For 8 crystals that contain oxygen, the minimum direct gaps were calculated with HSE06 in the unnamed code. The values are given below. The crystal structures had been relaxed beforehand with LDA. The mean atomic mass is not a calculated result. It follows from the formula.

| crystal | structure | mean atomic mass (u) | minimum direct gap (eV) |
|---|---|---|---|
| LiAlO2 | P6_3/mmc | 16.5 | 5.726 |
| LiScO2 | P6_3/mmc | 21.0 | 5.452 |
| NaNbO3 | cubic perovskite | 32.8 | 3.887 |
| CaZnO2 | P3m1 | 34.4 | 3.353 |
| AlInCdO4 | R3m | 45.5 | 2.746 |
| ZnCdO2 | P3m1 | 52.4 | 1.503 |
| LuSc2BiO6 | P4/mmm | 57.0 | 2.477 |
| InBiSO2 | I4mm | 77.6 | 1.990 |

The minimum direct gap ranges from 1.503 eV for ZnCdO2 to 5.726 eV for LiAlO2. A larger minimum direct gap tends to go with a lower mean atomic mass, though not in every case. An exception is LuSc2BiO6: its minimum direct gap is larger than that of ZnCdO2 (2.477 eV against 1.503 eV), yet its mean atomic mass is higher (57.0 u against 52.4 u).